The table below lists the distance to the site's neighbours, substitution energy and change in volume per atom of 10 nitrogen-doped crystals, all calculated with PET-MAD-S 1.6 in UPET.

\begin{tabular}{lrrrrr}
\hline
crystal & crystal structure & defect & mean distance to neighbours (Å) & substitution energy (eV) & change in volume (\%) \\
\hline
Ba2Ag2CS & P-6m2 & N-doped, cell of 24 atoms & 2.90 & -2.7 & 1.98 \\
HfTa4C5 & C2/m & N-doped, cell of 30 atoms & 2.30 & -0.9 & -0.10 \\
MoSi2C3 & P3m1 & N-doped, cell of 48 atoms & 2.00 & -1.6 & -0.43 \\
Ti2C & R-3m & N-doped, cell of 36 atoms & 2.09 & -2.1 & -0.47 \\
WSi2C3 & P3m1 & N-doped, cell of 48 atoms & 1.91 & -1.5 & -0.48 \\
Si4SnC5 & I-4m2 & N-doped, cell of 50 atoms & 1.93 & -1.3 & -0.50 \\
NbS & NiAs type & N-doped, cell of 36 atoms & 2.28 & 0.7 & -1.09 \\
Ga13Ge2 & R-3m & N-doped, cell of 30 atoms & 1.74 & 1.2 & -1.39 \\
Ge7Pb & Pmm2 & N-doped, cell of 32 atoms & 2.23 & 1.5 & -3.21 \\
Cu3AsSe4 & I-42m & N-doped, cell of 32 atoms & 1.93 & 1.9 & -4.13 \\
\hline
\end{tabular}

As a rule, though not without exceptions, a higher substitution energy goes together with a smaller change in volume per atom in this table. A case that runs against it is N-doped HfTa4C5, whose substitution energy of −0.9 eV exceeds the −2.1 eV of N-doped Ti2C, while its change in volume per atom of −0.10 % is larger than the value for N-doped Ti2C, −0.47 %. The defects are neutral, and their energies refer to atoms exchanged with the pure elements.